For 8 crystals of space group Pmmm, the lattice parameter c, lattice parameter b and Fermi velocity were calculated with LAK using VASP 6.6.1, and the results are collected in the following table. Whether all of these crystals can actually be made is not shown by calculations of this kind, and some of them exist only on paper.

```
crystal   c (Å)  b (Å)  mean Fermi velocity (×10⁵ m/s)
Hf2SiGe   5.003  3.936                           5.583
TaCoIrRu  3.896  3.867                           3.821
NbCoIrRu  3.911  3.864                           3.966
CoIrRuW   3.873  3.804                           5.162
TiPtSi2   4.258  3.790                           4.998
HfTaSi2   4.756  3.788                           6.460
TaNbSi2   4.709  3.762                           7.923
AlCu3     5.373  3.410                          10.543
```

Of all the entries, AlCu3 reaches the highest Fermi velocity and TaCoIrRu the lowest Fermi velocity, at 10.543 ×10⁵ m/s and 3.821 ×10⁵ m/s respectively. Where the lattice parameter c is larger, the Fermi velocity is mostly higher too. Hf2SiGe and TaNbSi2 run against this tendency: the lattice parameter c of Hf2SiGe is larger (5.003 Å against 4.709 Å), yet its Fermi velocity is lower (5.583 ×10⁵ m/s against 7.923 ×10⁵ m/s). Averaged over the 3 crystals that contain iridium, the Fermi velocity is 4.316 ×10⁵ m/s. For the remaining crystals the mean is 7.101 ×10⁵ m/s.